The volume per atom, density and formation energy of crystals that contain indium as calculated

Calculations with r2SCAN in VASP 6.6.1 supply the volume per atom, density and formation energy of 12 crystals that contain indium, and the table collects the results. The column for mean atomic mass stands apart from the rest, because it is determined by the formula rather than obtained from the calculations.

```
crystal,volume per atom (Å³),mean atomic mass (u),density (g/cm³),formation energy (eV/atom)
In3Ag3PbSb (Pm),24.572,124.6,8.42,0.0258
InCu2Ag (P-6m2),17.782,87.4,8.17,0.1966
Ti6InSn (Pm-3),17.959,65.1,6.02,-0.2466
Al2InCuO4 (P-6m2),10.826,37.0,5.68,-2.3831
Ga3In2Sb5 (Imm2),31.288,104.8,5.56,-0.2233
In6As5P (Cm),28.023,91.2,5.40,-0.3856
In5AsP3N (R3m),24.130,75.6,5.20,-0.1992
Al3In3Sb4As2 (P3m1),30.026,88.5,4.90,-0.3072
GaIn3P4 (Cm),24.274,67.3,4.60,-0.3882
CaAlIn (Imma),23.877,60.6,4.22,-0.3886
AlGa2In2P5 (C2),22.400,55.1,4.08,-0.4828
AlInS3 (R3c),19.497,47.6,4.05,-0.9520
```

The volume per atom ranges from 10.826 Å³ for Al2InCuO4 up to 31.288 Å³ for Ga3In2Sb5, so these two crystals mark the smallest and the largest volume per atom in the table. Crystals with a larger volume per atom tend to have a higher mean atomic mass as well, although this is a tendency rather than a strict rule. A counterexample is provided by CaAlIn, whose volume per atom of 23.877 Å³ is larger than the 17.782 Å³ of InCu2Ag, while its mean atomic mass (60.6 u) is nevertheless lower than the 87.4 u of InCu2Ag. Likewise, Al3In3Sb4As2 has a larger volume per atom than In3Ag3PbSb, at 30.026 Å³ compared with 24.572 Å³, and yet the mean atomic mass of Al3In3Sb4As2 (88.5 u) is lower than that of In3Ag3PbSb (124.6 u). If we separate out the 3 crystals that contain antimony, their mean volume per atom is 28.629 Å³, while the others average 20.974 Å³. A close similarity in volume per atom does not guarantee one in mean atomic mass. In3Ag3PbSb (24.572 Å³) and GaIn3P4 (24.274 Å³) are a case in point, with a mean atomic mass of 124.6 u and 67.3 u.